**Results for films with (11-20) faces: minimum direct gap, electron affinity and ionisation energy**

Below are 12 films with (11-20) faces with their minimum direct gap, electron affinity and ionisation energy, each calculated with LDA using CP2K. The structures used here come from an earlier relaxation with PBE.

| crystal | crystal structure | film | minimum direct gap (eV) | electron affinity (eV) | ionisation energy (eV) |
|---|---|---|---|---|---|
| InAgS2(11-20) | R-3m | 7.6 Å | 2.4 | 4.2 | 6.62 |
| MgCdSe2(11-20) | P3m1 | 8.6 Å | 1.9 | 4.3 | 6.20 |
| ZnCdHgS3(11-20) | P3m1 | 6.1 Å | 1.5 | 4.5 | 5.99 |
| ZnHg4S5(11-20) | R3m | 8.3 Å | 0.9 | 5.0 | 5.84 |
| Cd3TeSe2(11-20) | P3m1 | 4.5 Å | 1.9 | 3.9 | 5.83 |
| CdGeN2(11-20) | R3m | 5.0 Å | 0.6 | 5.3 | 5.54 |
| AlGaInN3(11-20) | P3m1 | 4.9 Å | 0.6 | 4.8 | 5.39 |
| ZnCd2Hg2Te5(11-20) | R3m | 9.3 Å | 1.1 | 4.3 | 5.34 |
| MgZnO2(11-20) | R-3m | 9.1 Å | 0.9 | 4.3 | 5.20 |
| AlGa2As3(11-20) | P3m1 | 8.1 Å | 1.3 | 4.1 | 5.17 |
| AlN(11-20) | P6_3/mmc | 6.6 Å | 2.1 | 3.0 | 5.13 |
| SiGe(11-20) | P3m1 | 4.0 Å, H-capped | 2.1 | 2.8 | 4.90 |

Crystals with a larger minimum direct gap mostly have a smaller electron affinity, though the trend is not strict. One exception is MgCdSe2(11-20), with a minimum direct gap of 1.9 eV and an electron affinity of 4.3 eV, compared with AlGa2As3(11-20), with a minimum direct gap of 1.3 eV and an electron affinity of 4.1 eV. Its minimum direct gap is larger, but its electron affinity is larger.